Estimated Vickers hardness, maximum zone-centre phonon frequency without LO shift and Debye temperature of crystals that contain arsenic

Here you find 13 crystals that contain arsenic with their estimated Vickers hardness, maximum zone-centre phonon frequency without LO shift and Debye temperature, all calculated with PET-OMat-S using UPET.

| crystal | estimated Vickers hardness (GPa) | max. phonon at Γ, no LO shift (cm⁻¹) | elastic Debye temperature (K) |
|---|---|---|---|
| AlB3As4 (Amm2) | 11.05 | 658 | 519.71 |
| Al3Ga3AsP5 (P1) | 7.08 | 427 | 443.87 |
| AlGa2AsP2 (I-4m2) | 6.75 | 422 | 402.91 |
| Al3AsP2 (Imm2) | 6.65 | 424 | 472.33 |
| Ga3AsPN (P3m1) | 6.34 | 547 | 366.54 |
| Al8As7P (Pmm2) | 6.10 | 411 | 396.73 |
| AlGa4As5 (I-4) | 5.91 | 334 | 329.23 |
| AlGa4As5 (R3m) | 5.87 | 357 | 328.08 |
| AlGa5SbAs5 (Pm) | 5.41 | 347 | 307.23 |
| Al2In2SbAs3 (Pm) | 4.37 | 338 | 271.51 |
| Ga4In2Sb3As3 (P3m1) | 4.04 | 236 | 243.06 |
| Al2In3Sb4As (R3m) | 3.22 | 303 | 216.96 |
| In5Sb3As2 (R3m) | 2.80 | 199 | 191.30 |

I see a tendency for estimated Vickers hardness and Debye temperature to go up together, with some exceptions. Not every pair fits. The Debye temperature of Al3Ga3AsP5 is lower than that of Al3AsP2 (443.87 K against 472.33 K), although the estimated Vickers hardness of Al3Ga3AsP5 is higher (7.08 GPa against 6.65 GPa). Averaged over the 4 crystals that contain indium, the Debye temperature is 230.71 K, against 396.29 K for the rest.